### Computed minimum direct gap, density, effective hole mass and volume per atom across crystals that contain aluminium

For 9 crystals that contain aluminium, the minimum direct gap, density, effective hole mass and volume per atom were calculated with r2SCAN using VASP 6.6.1. The results are given below.

| crystal | minimum direct gap (eV) | density (g/cm³) | hole mass (mₑ) | volume per atom (Å³) |
|---|---|---|---|---|
| AlAgTe2 (P-4m2) | 1.1 | 5.280 | 0.3 | 30.665 |
| AlIn2SbAs2 (I-4m2) | 0.5 | 5.135 | 0.1 | 28.468 |
| Al3Ga3Sb2As4 (Cm) | 1.1 | 4.648 | 0.2 | 24.810 |
| Al3InAs4 (P-43m) | 1.9 | 4.263 | 0.2 | 24.122 |
| Al2GaB3P6 (P3m1) | 1.1 | 2.981 | 0.4 | 15.875 |
| La2LuAlO6 (C2/m) | 4.4 | 7.493 | 1.4 | 12.760 |
| LaAl2BiO6 (Imm2) | 4.0 | 7.540 | 1.4 | 10.964 |
| LaAl2SbO6 (I-42m) | 2.2 | 6.405 | 1.0 | 10.646 |
| NbAlSi2O8 (I-4m2) | 4.0 | 4.342 | 1.8 | 9.690 |

The minimum direct gap and the effective hole mass generally rise together across the table. The tendency does not hold for Al3InAs4 and Al2GaB3P6. Although Al3InAs4 has the larger minimum direct gap, 1.9 eV compared with 1.1 eV, its effective hole mass of 0.2 mₑ is smaller than the 0.4 mₑ of Al2GaB3P6. At 1.8 mₑ, the effective hole mass of NbAlSi2O8 is the largest in the set. That of AlIn2SbAs2, 0.1 mₑ, is the smallest.